**Band gaps calculated for crystals that contain silver**

The table lists the band gaps of 12 crystals that contain silver, calculated with mTASK in VASP. All calculations start from structures relaxed with HSE06. The mean atomic mass is derived from the composition and does not depend on the calculations.

```
crystal,structure,band gap (eV),mean atomic mass (u)
AlAgHg2Te4,I-42m,0.94,130.8
AgInTe2,I-42d,1.01,119.5
AlCd2AgTe4,I-42m,2.29,108.8
CdCuAgSiTe4,I-4,1.24,102.8
AlAgHg2S4,I-42m,1.61,83.0
Ga2CuAgSe4,I-4,1.12,78.3
AlAgSe2,I-42d,3.04,73.2
TaAgO3,cubic perovskite,3.03,67.4
Ag2GeS3,Cmc2_1,1.69,64.1
Mg2InAgS4,I-42m,3.47,49.9
Ag2SO3,P2_1/c,3.34,49.3
Mg2GaAgS4,I-42m,3.89,44.3
```

The largest band gap belongs to Mg2GaAgS4 (3.89 eV). The smallest belongs to AlAgHg2Te4 (0.94 eV). As a tendency, the mean atomic mass is lower for the crystals with a larger band gap. AlCd2AgTe4 and Ga2CuAgSe4 run against this tendency. The band gap is 2.29 eV for AlCd2AgTe4 and 1.12 eV for Ga2CuAgSe4, but the mean atomic mass of AlCd2AgTe4, 108.8 u, is higher than that of Ga2CuAgSe4, 78.3 u. AlAgSe2 is also an exception: its band gap is larger than that of Ag2GeS3 (3.04 eV against 1.69 eV), yet its mean atomic mass is higher (73.2 u against 64.1 u). Crystals that contain tellurium, 4 in this table, reach a mean band gap of 1.37 eV. The remaining crystals have a mean of 2.65 eV.